Crystals of two elements: computed Poisson's ratio, shear modulus and longitudinal speed of sound

For 18 crystals of two elements we compute the Poisson's ratio, shear modulus and longitudinal speed of sound with PBE+D4 in CP2K. The table gives the values.

| crystal | structure | Poisson's ratio | shear modulus (GPa) | longitudinal speed of sound (km/s) |
|---|---|---|---|---|
| BP | wurtzite | 0.1220 | 171.9 | 11.4 |
| SiC | wurtzite | 0.1586 | 194.6 | 12.2 |
| Li2O | antifluorite | 0.1622 | 71.6 | 9.3 |
| Li2S | antifluorite | 0.1821 | 35.2 | 7.3 |
| MgH2 | rutile | 0.1977 | 35.4 | 8.0 |
| InP | rock salt | 0.2853 | 41.5 | 4.8 |
| GaSb | zinc blende | 0.2913 | 22.0 | 3.7 |
| InP | zinc blende | 0.2952 | 31.1 | 4.8 |
| InP | wurtzite | 0.2954 | 30.8 | 4.8 |
| InAs | Immm | 0.3217 | 28.0 | 3.9 |
| InN | zinc blende | 0.3238 | 51.0 | 5.4 |
| GaP | rock salt | 0.3280 | 38.3 | 5.4 |
| CuI | wurtzite | 0.3506 | 14.7 | 3.3 |
| CdTe | zinc blende | 0.3570 | 12.5 | 3.2 |
| CdS | zinc blende | 0.3726 | 16.0 | 4.1 |
| CdSe | zinc blende | 0.3742 | 13.9 | 3.5 |
| CuCl | wurtzite | 0.4102 | 10.0 | 3.9 |
| CuSe | zinc blende | 0.4426 | 9.3 | 3.9 |

SiC has the highest longitudinal speed of sound in the table (12.2 km/s), and CdTe has the lowest longitudinal speed of sound (3.2 km/s). The longitudinal speed of sound and the shear modulus tend to move together: where the longitudinal speed of sound is higher, the shear modulus is usually higher too. A case that does not fit is the comparison of CuSe (longitudinal speed of sound 3.9 km/s, shear modulus 9.3 GPa) with CuI (longitudinal speed of sound 3.3 km/s, shear modulus 14.7 GPa), where the higher longitudinal speed of sound is accompanied by a lower shear modulus. Going down the group in the series CdS 4.1 km/s, CdSe 3.5 km/s, CdTe 3.2 km/s, we see the longitudinal speed of sound decrease step by step. For the 3 crystals that contain cadmium, the mean longitudinal speed of sound is 3.6 km/s, compared with 6.1 km/s for the rest.